### Computed effective electron mass, effective hole mass and band gap for single layers that contain oxygen

The effective electron mass, effective hole mass and band gap of 6 single layers that contain oxygen fill the table below. None of these numbers is measured. CP2K computes them all with PBE.

| crystal | electron mass (mₑ) | hole mass (mₑ) | band gap (eV) |
|---|---|---|---|
| LaBiS2O | 0.116 | 0.104 | 0.9 |
| SrO | 0.720 | 0.592 | 2.2 |
| Sr5SnO6 | 1.586 | 2.641 | 1.0 |
| Ba5SnO6 | 0.974 | 7.091 | 0.8 |
| La2Bi2Se3SO2 | 0.129 | 0.137 | 0.8 |
| LaBiSeSO | 0.132 | 0.101 | 0.9 |

Crystals with a larger effective hole mass mostly have a larger effective electron mass as well. With an effective hole mass of 0.104 mₑ, LaBiS2O outranks LaBiSeSO at 0.101 mₑ. Its effective electron mass, however, comes out smaller: 0.116 mₑ for LaBiS2O against 0.132 mₑ for LaBiSeSO.

Split the table in two: 3 crystals contain sulfur and average an effective hole mass of 0.114 mₑ, and the remaining ones average 3.441 mₑ. Between LaBiSeSO, at 0.101 mₑ, and Ba5SnO6, at 7.091 mₑ, lie the effective hole masses of all the other crystals.